### Calculated density, volume per atom and formation energy of crystals of space group C2/m that contain selenium

The density, volume per atom and formation energy of 10 crystals of space group C2/m that contain selenium were calculated with MACE 0.3.16 at the MACE-MPA-0 level and are collected in the table.

| crystal | density (g/cm³) | volume per atom (Å³) | formation energy (eV/atom) |
|---|---|---|---|
| MgZn2Cd2Se5 | 6.003 | 21.4 | −0.5915 |
| Ge5Se3S2 | 5.078 | 21.7 | −0.2065 |
| In3Au5Se4 | 8.172 | 27.9 | −0.0643 |
| Sn4TeSeS2 | 5.601 | 27.6 | −0.3742 |
| KAg3Se2 | 5.732 | 25.1 | −0.4340 |
| Cd2SeSO8 | 4.394 | 14.6 | −1.2859 |
| Mg6ZnSnSe8 | 4.612 | 21.6 | −1.0071 |
| Na2CeYSe4 | 4.494 | 27.3 | −1.6697 |
| ZrPtSn2Se8 | 5.891 | 27.1 | −0.5623 |
| Mg5ZnSe6 | 4.441 | 20.6 | −1.1039 |

Crystals with a higher formation energy tend to have a higher density as well. Compare Ge5Se3S2 and MgZn2Cd2Se5: −0.2065 eV/atom against −0.5915 eV/atom for the formation energy, but 5.078 g/cm³ against 6.003 g/cm³ for the density, so the density of Ge5Se3S2 is lower despite its higher formation energy. At the top end, In3Au5Se4 reaches a formation energy of −0.0643 eV/atom, and at the bottom end Na2CeYSe4 has −1.6697 eV/atom.